This table lists the volume per atom, maximum zone-centre phonon frequency without LO shift and minimum optical phonon frequency of 10 crystals that contain tungsten, which I calculated with PET-MAD-S 1.6 in UPET.

```
crystal             volume per atom (Å³)  max. phonon at Γ, no LO shift (cm⁻¹)  min. optical phonon at Γ (cm⁻¹)
HfWO5 (Pmma)                       12.55                                   976                             −256
CrW2O9 (Cmmm)                      14.18                                   921                             −685
WO2 (P4_2/mnm)                     10.99                                   742                              145
CsWN2F (P4/mmm)                    14.36                                   490                             −605
TaW2N3 (P-6m2)                     10.34                                   454                               76
ZrWN (P4/nmm)                      14.16                                   425                               59
Al3W (I4/mmm)                      14.85                                   390                              187
Ti2TaAl10W3 (P4mm)                 15.41                                   375                               62
WSbAs3 (R-3c)                      21.50                                   274                              −81
V3W5 (Im-3m)                       14.99                                   271                              135
```

I find the largest volume per atom for WSbAs3 (21.50 Å³) and the smallest volume per atom for TaW2N3 (10.34 Å³). On the whole, a higher maximum zone-centre phonon frequency without LO shift goes with a smaller volume per atom in this table.

CrW2O9 has a higher maximum zone-centre phonon frequency without LO shift than TaW2N3 (921 cm⁻¹ against 454 cm⁻¹), yet its volume per atom is larger (14.18 Å³ against 10.34 Å³). WSbAs3 and V3W5 have nearly the same maximum zone-centre phonon frequency without LO shift (274 cm⁻¹ and 271 cm⁻¹), but clearly different volume per atom: 21.50 Å³ against 14.99 Å³.

I list imaginary phonon frequencies as negative numbers. Where one appears, the structure is not stable in the form given.